Calculated maximum shift of a host atom and outward shift of the neighbours of point defects in crystals that contain phosphorus

Using PBEsol as implemented in VASP, we computed the maximum shift of a host atom and outward shift of the neighbours of 10 point defects in crystals that contain phosphorus. The table below summarizes these values.

| crystal | crystal structure | defect | max. shift of a host atom (Å) | mean outward shift of neighbours (Å) |
|---|---|---|---|---|
| Al5InP6 | C222 | In-on-P antisite (next to 4 Al), cell of 24 atoms | 0.25 | 0.22 |
| ZrTiPTe2 | – | Te vacancy (next to 3 Ti), sheet, cell of 34 atoms | 0.19 | 0.18 |
| Al4GaAsP4 | Cm | Al-on-P antisite (site 2 of 4), cell of 30 atoms | 0.19 | 0.16 |
| AlGa2In2P5 | R3m | P-on-Ga antisite (site 1 of 2), cell of 30 atoms | 0.14 | 0.03 |
| Ba2SrP2O8 | R-3m | Ba vacancy, cell of 25 atoms | 0.20 | 0.03 |
| MgTi2P2O10 | P2_1/c | P vacancy, cell of 29 atoms | 1.10 | 0.01 |
| TaNb3P4 | C2 | Nb vacancy (site 2 of 2), cell of 31 atoms | 0.08 | -0.04 |
| Li14P2N6O3 | P-3 | N vacancy, cell of 24 atoms | 0.18 | -0.05 |
| AlInSbP | Pmm2 | P vacancy, cell of 31 atoms | 0.79 | -0.31 |
| AlIn4As4P | Cm | In vacancy (site 1 of 4), cell of 29 atoms | 0.49 | -0.39 |

Among these crystals, the P vacancy in MgTi2P2O10 has the largest maximum shift of a host atom at 1.10 Å, while the Nb vacancy in TaNb3P4 has the smallest at 0.08 Å. Across these crystals, knowing the maximum shift of a host atom says little about the outward shift of the neighbours.